Below are the ionisation energy, surface energy and minimum direct gap of 10 films that contain chlorine. None of these values is measured: each was calculated with PBEsol, using GPAW.

\begin{tabular}{lrrrrr}
\hline
crystal & crystal structure & film & ionisation energy (eV) & surface energy (J/m²) & minimum direct gap (eV) \\
\hline
NaClO4(001) & Cmcm & 10.7 Å & 7.6 & 0.10 & 6.04 \\
Na2CdCl4(010) & Pbam & 5.9 Å & 7.0 & 0.23 & 4.09 \\
BaCl2(001) & Pnma & 18.7 Å & 6.6 & 0.29 & 5.00 \\
AgCl(10-10) & wurtzite & 14.5 Å & 6.4 & 0.00 & 1.39 \\
K2MgCl4(100) & I4/mmm & 9.8 Å & 6.3 & 0.18 & 4.90 \\
KTlCl2(10-10) & P-3m1 & 11.2 Å & 6.1 & 0.15 & 3.57 \\
Cd2PCl(11-20) & R3m & 8.6 Å & 5.4 & 0.22 & 1.01 \\
LiCuBrCl(11-20) & P3m1 & 5.8 Å & 5.4 & 0.08 & 2.60 \\
Ca2SbCl(11-20) & P3m1 & 4.6 Å & 4.2 & 0.45 & 1.53 \\
Ba2PCl(11-20) & R-3m & 9.2 Å & 3.0 & 0.60 & 1.18 \\
\hline
\end{tabular}

Of the crystals in the table, NaClO4(001) has the largest minimum direct gap (6.04 eV) and Cd2PCl(11-20) the smallest minimum direct gap (1.01 eV). If the crystals are compared in pairs, the one with the larger minimum direct gap usually also has the higher ionisation energy. Compare KTlCl2(10-10) with AgCl(10-10): KTlCl2(10-10) has the larger minimum direct gap (3.57 eV against 1.39 eV) but the lower ionisation energy (6.1 eV against 6.4 eV).